## Calculated defect formation energy and gap between filled and empty levels for point defects in crystals that contain oxygen

The table below lists the defect formation energy and gap between filled and empty levels of 11 point defects in crystals that contain oxygen, calculated with r2SCAN in the unnamed code.

```json
[
  {"crystal": "La4MgS6O", "crystal structure": "P6_3mc", "defect": "S vacancy (3-fold site), cell of 23 atoms", "defect formation energy (eV)": 4.570, "gap between filled and empty levels (eV)": 0.57},
  {"crystal": "NbPO5", "crystal structure": "P4/nmm", "defect": "O vacancy (next to 1 P), cell of 27 atoms", "defect formation energy (eV)": 4.877, "gap between filled and empty levels (eV)": 2.77},
  {"crystal": "Na2TaNbO6", "crystal structure": "R3", "defect": "Ta interstitial, cell of 41 atoms", "defect formation energy (eV)": 3.124, "gap between filled and empty levels (eV)": 0.99},
  {"crystal": "ZnRh2O4", "crystal structure": "spinel", "defect": "Rh vacancy, cell of 55 atoms", "defect formation energy (eV)": 1.984, "gap between filled and empty levels (eV)": 0.00},
  {"crystal": "LuGaIn2O6", "crystal structure": "R3", "defect": "Lu interstitial, cell of 41 atoms", "defect formation energy (eV)": 1.841, "gap between filled and empty levels (eV)": 0.00},
  {"crystal": "GaInCu2O4", "crystal structure": "C2/m", "defect": "Cu vacancy, cell of 31 atoms", "defect formation energy (eV)": 1.140, "gap between filled and empty levels (eV)": 0.00},
  {"crystal": "ScZn3GaO6", "crystal structure": "R3m", "defect": "Ga-on-Zn antisite (site 3 of 3), cell of 33 atoms", "defect formation energy (eV)": 0.318, "gap between filled and empty levels (eV)": 0.00},
  {"crystal": "Ga4InCu3O8", "crystal structure": "Pmm2", "defect": "Cu vacancy (site 2 of 3), cell of 31 atoms", "defect formation energy (eV)": 0.505, "gap between filled and empty levels (eV)": 0.00},
  {"crystal": "In2Ge2O7", "crystal structure": "Fd-3m", "defect": "Ge vacancy, cell of 43 atoms", "defect formation energy (eV)": 12.058, "gap between filled and empty levels (eV)": 0.04},
  {"crystal": "SnSiO4", "crystal structure": "C222_1", "defect": "O vacancy (site 2 of 2), cell of 23 atoms", "defect formation energy (eV)": 3.691, "gap between filled and empty levels (eV)": 3.68},
  {"crystal": "Mg3Zn2O5", "crystal structure": "I4/mmm", "defect": "Zn-on-Mg antisite (site 2 of 2), cell of 50 atoms", "defect formation energy (eV)": 2.840, "gap between filled and empty levels (eV)": 2.82}
]
```

The table suggests that the gap between filled and empty levels generally follows the defect formation energy: crystals whose defect formation energy is higher mostly have a gap between filled and empty levels that is larger too. The Ge vacancy in In2Ge2O7 is one case that doesn't fit. Its defect formation energy of 12.058 eV is higher than the 2.840 eV of the Zn-on-Mg antisite in Mg3Zn2O5. Its gap between filled and empty levels of 0.04 eV is smaller than the 2.82 eV of the Zn-on-Mg antisite in Mg3Zn2O5. Among the crystals, 4 contain gallium. Their gap between filled and empty levels averages 0.00 eV, and that of the others averages 1.55 eV.

We treat the defects as neutral, with energies that refer to exchanging atoms with the pure elements.